# Point defects in crystals that contain bismuth: computed change in volume per atom and substitution energy

The table lists 9 point defects in crystals that contain bismuth. For each, it gives the change in volume per atom and substitution energy. The values were calculated with r2SCAN in VASP.

| crystal | crystal structure | defect | change in volume (%) | substitution energy (eV) |
|---|---|---|---|---|
| AgBiTe2 | R-3m | I-doped, cell of 28 atoms | 0.9 | −0.035 |
| Bi2TeO2 | I4/mmm | Sb-doped, cell of 25 atoms | 0.7 | 1.583 |
| TaBiSN2 | P-6m2 | Pb-doped, cell of 30 atoms | 0.4 | −0.048 |
| YBiO4 | I4_1/amd | Pb-doped, cell of 24 atoms | 0.2 | 7.830 |
| Ba2TaBiO6 | R-3 | Zr-doped, cell of 40 atoms | 0.1 | 0.589 |
| RbBi2 | cubic Laves | K-doped, cell of 24 atoms | −0.4 | 0.036 |
| BiSeI | Pnma | Te-doped, cell of 24 atoms | −0.5 | 1.653 |
| Al4Bi2O9 | Pbam | Cd-doped, cell of 30 atoms | −1.0 | 2.530 |
| SrAgBiSe3 | P2_1/m | Hf-doped, cell of 24 atoms | −2.6 | −2.053 |

Knowing the change in volume per atom did not help to predict the substitution energy here. The two were not clearly related. I-doped AgBiTe2 had the largest change in volume per atom in the table, 0.9 %. Hf-doped SrAgBiSe3 had the smallest, −2.6 %. We treated neutral defects only. The energies refer to exchange of atoms with the pure elements.